## Calculated volume per atom and elastic constant C44 for crystals that contain phosphorus

For 17 crystals that contain phosphorus, volume per atom and elastic constant C44 were calculated with SevenNet-0 in SevenNet 0.13.0 and are given in the table.

| crystal | volume per atom (Å³) | C44 (GPa) |
|---|---|---|
| KBa4P3O (I4/mcm) | 30.29 | 9.68 |
| CaIn2SbP (P6_3mc) | 29.27 | 11.60 |
| In7Sb2P5 (R3m) | 29.10 | 11.52 |
| GaIn4As2P3 (I-4m2) | 26.44 | 28.70 |
| GaIn3P4 (P-43m) | 24.96 | 30.16 |
| Al2Ga4Sb3P3 (P-4m2) | 24.85 | 23.25 |
| AlGaIn3P5 (R3m) | 24.11 | 25.08 |
| Al4SbAsP2 (P-42m) | 23.28 | 38.92 |
| AlGa3In2P6 (P3m1) | 22.59 | 24.53 |
| Al2CuPSe2 (I-4m2) | 21.68 | 32.25 |
| Ga7As2P5 (R3m) | 21.58 | 26.54 |
| Al4AsP3 (P-43m) | 21.46 | 42.55 |
| BaCo2AsP (I4mm) | 19.07 | 31.02 |
| InB3Sb2P2 (R3m) | 18.15 | 19.44 |
| NbP (I4_1md) | 16.20 | 62.34 |
| B2AsP (P-4m2) | 12.83 | 81.82 |
| Nb6PC5 (P-31m) | 12.31 | 68.45 |

The highest elastic constant C44 was found for B2AsP, at 81.82 GPa. The lowest elastic constant C44 was that of KBa4P3O, at 9.68 GPa. In most pairs of crystals, the one with the higher elastic constant C44 had the smaller volume per atom. Against this tendency, GaIn3P4 had a higher elastic constant C44 than InB3Sb2P2 (30.16 GPa and 19.44 GPa) but a larger volume per atom (24.96 Å³ and 18.15 Å³). The tendency also failed for GaIn4As2P3 compared with AlGa3In2P6: the elastic constant C44 was 28.70 GPa for GaIn4As2P3 and 24.53 GPa for AlGa3In2P6, so GaIn4As2P3 had the higher elastic constant C44, but the volume per atom of GaIn4As2P3 (26.44 Å³) was larger than that of AlGa3In2P6 (22.59 Å³). Averaged over the 7 crystals that contain indium, the elastic constant C44 was 21.58 GPa. For the rest it was 41.68 GPa.